For 14 crystals of two elements, I calculated the Young's modulus, density and elastic constant C12 with PET-OMAD-S as implemented in UPET. The results are collected in the following table.

| crystal | structure | Young's modulus (GPa) | density (g/cm³) | C12 (GPa) |
|---|---|---|---|---|
| WP | WC type | 319.18 | 12.5 | 138.6 |
| YPt3 | Cu3Au type | 203.67 | 16.7 | 138.2 |
| Pt3Sn | Cu3Au type | 166.71 | 18.2 | 173.2 |
| IrSb3 | Im-3 | 144.38 | 9.3 | 49.1 |
| ZrS | rock salt | 123.76 | 5.9 | 43.3 |
| PbO | rock salt | 102.31 | 10.6 | 46.5 |
| HgPd3 | Cu3Au type | 94.78 | 13.8 | 150.2 |
| Si2Sn | P-3m1 | 84.18 | 4.0 | 43.2 |
| TiSi | rock salt | 81.56 | 4.0 | 30.4 |
| ZrCd3 | I4/mmm | 79.90 | 8.7 | 56.3 |
| SrH2 | fluorite | 55.85 | 3.1 | 22.7 |
| CaTl3 | Cu3Au type | 41.29 | 10.0 | 29.7 |
| K3Sb | Fm-3m | 17.39 | 2.7 | 12.1 |
| TlI | rock salt | 16.30 | 6.8 | 2.8 |

The density and the elastic constant C12 mostly rise together in this table: a higher density usually goes with a higher elastic constant C12. The tendency does not hold for CaTl3 and ZrS. The density of CaTl3 is higher (10.0 g/cm³, against 5.9 g/cm³ for ZrS). Its elastic constant C12 is lower (29.7 GPa, against 43.3 GPa). Another exception concerns TlI and Si2Sn. Although the density of TlI is higher (6.8 g/cm³ compared with 4.0 g/cm³), its elastic constant C12 (2.8 GPa) is lower than that of Si2Sn (43.2 GPa). The lowest density in this set is that of K3Sb (2.7 g/cm³), and the highest is that of Pt3Sn (18.2 g/cm³).